## How crystals of space group Cm that contain nitrogen compare in density and mean nearest-neighbour distance

For 7 crystals of space group Cm that contain nitrogen, we calculate the density and mean nearest-neighbour distance with PET-OMat-S, running the calculations in UPET, and collect the results in the table below. Unlike the other columns, the mean atomic mass needs no calculation beyond the formula itself.

```
crystal	mean atomic mass (u)	density (g/cm³)	mean nearest-neighbour distance (Å)
Sc2Al3BN6	22	3.4	1.8290
ScAl3N4	23	3.3	1.9234
Al2GaBN4	24	4.1	1.7461
Y2Sc2GaN5	41	5.3	2.1881
Al2In6AsN7	57	6.0	2.0996
GaSb2N3	59	5.8	2.0093
Hf2Nb3CN4	70	10.2	2.1990
```

Where the mean atomic mass is higher, the mean nearest-neighbour distance tends to be larger too. With a mean atomic mass of 59 u, GaSb2N3 outranks Y2Sc2GaN5 at 41 u. Its mean nearest-neighbour distance, however, comes out smaller: 2.0093 Å for GaSb2N3 against 2.1881 Å for Y2Sc2GaN5. The largest mean nearest-neighbour distance belongs to Hf2Nb3CN4 (2.1990 Å) and the smallest to Al2GaBN4 (1.7461 Å).